Here we have 6 sheets that contain iodine, and for each one the ionisation energy, minimum direct gap and electron affinity were calculated with PBE+D3(BJ), using ABINIT.

| crystal | form | ionisation energy (eV) | minimum direct gap (eV) | electron affinity (eV) |
|---|---|---|---|---|
| InAgI4 | 2 layers | 5.53 | 0.71 | 4.960 |
| BiSbS2I2 | 2 layers | 6.20 | 1.66 | 4.566 |
| CdI2 | 4 layers | 6.23 | 2.48 | 3.915 |
| PbI2 | 2 layers | 6.24 | 2.50 | 3.782 |
| CdI2O6 | 2 layers | 6.23 | 3.18 | 3.082 |
| MgI2 | 4 layers | 6.32 | 3.87 | 2.738 |

The ranking by minimum direct gap turns into the ranking by electron affinity once you read it backwards, for the whole table. InAgI4 comes out with the largest electron affinity in the table, 4.960 eV, while MgI2 has the smallest, 2.738 eV.